**Crystals of space group Cm that contain sulfur: density, minimum direct gap and effective hole mass**

For 13 crystals of space group Cm that contain sulfur, the density, minimum direct gap and effective hole mass below were computed with PBEsol using Quantum ESPRESSO. Mean atomic mass comes from the formula, not from the calculations.

```
crystal	density (g/cm³)	mean atomic mass (u)	minimum direct gap (eV)	hole mass (mₑ)
Tl3AsSe2S	7.70	125.4	0.32	0.29
ZnPb3Se2S2	6.20	113.6	1.38	0.58
ZnPbS2	5.81	84.2	1.49	0.43
Cd4Te3S	5.65	108.1	0.30	0.14
Cd4TeSe2S	5.54	95.9	0.34	0.14
Zn4Te3S	5.47	84.5	0.61	0.23
MgZn3Hg2S6	5.20	67.8	0.86	0.37
ZnCd3Se2S2	5.19	78.1	0.83	0.25
Nb2B2SO7	4.85	29.3	1.15	1.27
Ga2Se2S	4.71	65.9	0.64	0.75
MgCu2SiSe3S	4.51	56.1	0.99	0.38
Mg2Sn2SeS3	4.45	57.6	0.99	0.60
Sc2AlGaS6	3.20	37.9	0.78	1.32
```

Broadly, mean atomic mass and effective hole mass run opposite, so a higher mean atomic mass usually means a smaller effective hole mass. Compare ZnPb3Se2S2 and ZnCd3Se2S2: the mean atomic mass is 113.6 u against 78.1 u, so higher for ZnPb3Se2S2, but the effective hole mass of ZnPb3Se2S2, 0.58 mₑ, is larger than the 0.25 mₑ of ZnCd3Se2S2. The 3 crystals that contain tellurium have a mean effective hole mass of 0.17 mₑ, the others one of 0.62 mₑ.